Below are 12 films with (111) faces that contain silver. For each, mean nearest-neighbour distance and work function were computed with PBEsol in GPAW 26.7.0.

| crystal | film | mean nearest-neighbour distance (Å) | work function (eV) |
|---|---|---|---|
| Cu3Ag2(111) | 10 Å, Ag at the surface | 2.517 | 4.857 |
| NiAg3(111) | 9 Å, Ag at the surface | 2.699 | 4.754 |
| Ni2Cu3Ag3(111) | 9 Å, Cu at the surface | 2.549 | 4.712 |
| Ag(111) | 12 Å, Ag at the surface | 2.867 | 4.661 |
| Cd3Ni2Ag3(111) | 9 Å, Cd at the surface | 2.709 | 4.469 |
| AlAg(111) | 10 Å, Al at the surface | 2.791 | 4.344 |
| Ag2Sn(111) | 8 Å, Ag at the surface | 2.863 | 4.286 |
| Al6AgSn(111) | 9 Å, Sn at the surface | 2.838 | 4.238 |
| Al3Ag(111) | 9 Å, Ag at the surface | 2.825 | 4.122 |
| Al6InAg(111) | 9 Å, In at the surface | 2.835 | 4.068 |
| Al6GaAg(111) | 9 Å, Ga at the surface | 2.816 | 3.967 |
| AgSn(111) | 10 Å, Sn at the surface | 2.899 | 3.957 |

Crystals with a larger mean nearest-neighbour distance tend to have a smaller work function. Ag(111) breaks the tendency. With 2.867 Å, its mean nearest-neighbour distance is larger than the 2.816 Å of Al6GaAg(111). Its work function of 4.661 eV is larger than the 3.967 eV of Al6GaAg(111).

The crystals that contain aluminium, 5 of them, have a mean work function of 4.148 eV. For those that do not, it is 4.528 eV. The work function of Cu3Ag2(111) is the largest here, at 4.857 eV. That of AgSn(111) is the smallest, at 3.957 eV.